# Table of effective electron mass and Debye temperature: crystals that contain sulfur

The table below lists the effective electron mass and Debye temperature of 10 crystals that contain sulfur, all calculated with r2SCAN in VASP 6.6.1.

```
crystal     structure  electron mass (mₑ)  elastic Debye temperature (K)
Mg2TeS             Cm                0.29                         250.64
SrPb3S4         Pm-3m                0.18                         243.74
Cd2SeS          P-4m2                0.12                         197.49
Ga4Te2Se3S         Cm                0.38                         220.13
Cd2SeS           P3m1                0.12                         195.25
GeSnS4         P222_1                0.47                         211.13
PdPt3S4          Fmmm                0.80                         237.41
Ga2TeSeS           Cc                0.40                         233.92
PtS          P4_2/mmc                1.06                         238.03
Ga4SeC2S          I-4                0.30                         466.89
```

The Debye temperature spans from 195.25 K for Cd2SeS (P3m1) up to 466.89 K for Ga4SeC2S. The effective electron mass does not follow the Debye temperature in any obvious pattern within this set.

Grouping the rows helps here: the crystals that contain gallium, 3 in all, have a mean Debye temperature of 306.98 K, and the others have a mean of 224.81 K. Ga2TeSeS and PtS have nearly the same Debye temperature (233.92 K and 238.03 K), but their effective electron masses clearly differ: 0.40 mₑ against 1.06 mₑ.